## Reading a table of crystals of two elements: Debye temperature, elastic constant C13 and elastic constant C11

Here 11 crystals of two elements are set out with their Debye temperature, elastic constant C13 and elastic constant C11. None of these figures is measured: each was computed with EAM in LAMMPS.

| crystal | elastic Debye temperature (K) | C13 (GPa) | C11 (GPa) |
|---|---|---|---|
| Co3Cu5 (P-6m2) | 217.00 | 72 | 159.1 |
| NiAg3 (P-6m2) | 248.08 | 73 | 166.7 |
| Fe3Pd (P-6m2) | 305.57 | 73 | 194.8 |
| TaCu5 (P6_322) | 300.85 | 77 | 198.6 |
| CoCu5 (P-3m1) | 354.95 | 80 | 230.8 |
| Cu3Ag2 (R-3m) | 250.91 | 84 | 157.5 |
| Cu5Ag (P4/mmm) | 253.86 | 114 | 139.9 |
| FeMo2 (P-3m1) | 441.78 | 129 | 337.2 |
| NiPd (P4/mmm) | 309.00 | 141 | 227.1 |
| TaW7 (P-4m2) | 340.86 | 143 | 484.8 |
| TaNi3 (I4/mmm) | 385.09 | 170 | 305.2 |

Looking down the Debye temperature column, the values run from 217.00 K for Co3Cu5 up to 441.78 K for FeMo2. The Debye temperature and the elastic constant C11 broadly rise together: the crystals with a higher Debye temperature are, for the most part, those with a higher elastic constant C11. Compare Cu5Ag with Co3Cu5. The Debye temperature of Cu5Ag is higher (253.86 K against 217.00 K), while its elastic constant C11 is lower (139.9 GPa against 159.1 GPa).